So far I have finished 13 films with (10-10) faces. The table shows their band gap and electron affinity, all calculated with LDA in VASP. The crystal structures used here had already been relaxed with PBEsol before I ran these calculations.

```json
[
  {"crystal": "MgO(10-10)", "crystal structure": "wurtzite", "film": "8.6 Å", "band gap (eV)": 2.82, "electron affinity (eV)": 2.949},
  {"crystal": "AlN(10-10)", "crystal structure": "wurtzite", "film": "8.1 Å", "band gap (eV)": 2.58, "electron affinity (eV)": 3.365},
  {"crystal": "ZnSe(10-10)", "crystal structure": "wurtzite", "film": "3.5 Å", "band gap (eV)": 2.19, "electron affinity (eV)": 3.729},
  {"crystal": "Zn2SeS(10-10)", "crystal structure": "P6_3mc", "film": "16.8 Å", "band gap (eV)": 1.42, "electron affinity (eV)": 4.307},
  {"crystal": "CdTe(10-10)", "crystal structure": "wurtzite", "film": "15.9 Å", "band gap (eV)": 1.05, "electron affinity (eV)": 4.380},
  {"crystal": "HgSe(10-10)", "crystal structure": "P3_121", "film": "9.8 Å", "band gap (eV)": 0.93, "electron affinity (eV)": 4.895},
  {"crystal": "CaLiP(10-10)", "crystal structure": "P-62m", "film": "12.0 Å", "band gap (eV)": 0.93, "electron affinity (eV)": 2.168},
  {"crystal": "MgZnO2(10-10)", "crystal structure": "R-3m", "film": "5.2 Å", "band gap (eV)": 0.64, "electron affinity (eV)": 3.736},
  {"crystal": "BP(10-10)", "crystal structure": "wurtzite", "film": "8.3 Å", "band gap (eV)": 0.62, "electron affinity (eV)": 4.694},
  {"crystal": "Ge(10-10)", "crystal structure": "P6_3/mmc", "film": "10.4 Å, H-capped", "band gap (eV)": 0.61, "electron affinity (eV)": 3.796},
  {"crystal": "Sn3Te2Se(10-10)", "crystal structure": "P-3m1", "film": "7.6 Å", "band gap (eV)": 0.38, "electron affinity (eV)": 4.654},
  {"crystal": "PbSnS2(10-10)", "crystal structure": "R-3m", "film": "8.3 Å", "band gap (eV)": 0.36, "electron affinity (eV)": 4.417},
  {"crystal": "InN(10-10)", "crystal structure": "wurtzite", "film": "9.2 Å", "band gap (eV)": 0.33, "electron affinity (eV)": 5.130}
]
```

I see a general tendency for a larger electron affinity to go with a smaller band gap. I note an exception in HgSe(10-10) compared with Ge(10-10): its electron affinity is larger (4.895 eV versus 3.796 eV), while its band gap is larger (0.93 eV versus 0.61 eV). I see a further case with ZnSe(10-10) and CaLiP(10-10): ZnSe(10-10) has the larger electron affinity (3.729 eV, compared with 2.168 eV for CaLiP(10-10)), but its band gap is larger, at 2.19 eV against 0.93 eV. Although ZnSe(10-10) (3.729 eV) and MgZnO2(10-10) (3.736 eV) are nearly equal in electron affinity, they differ clearly in band gap, with 2.19 eV and 0.64 eV respectively. I find the largest electron affinity for InN(10-10), at 5.130 eV, and the smallest electron affinity for CaLiP(10-10), at 2.168 eV.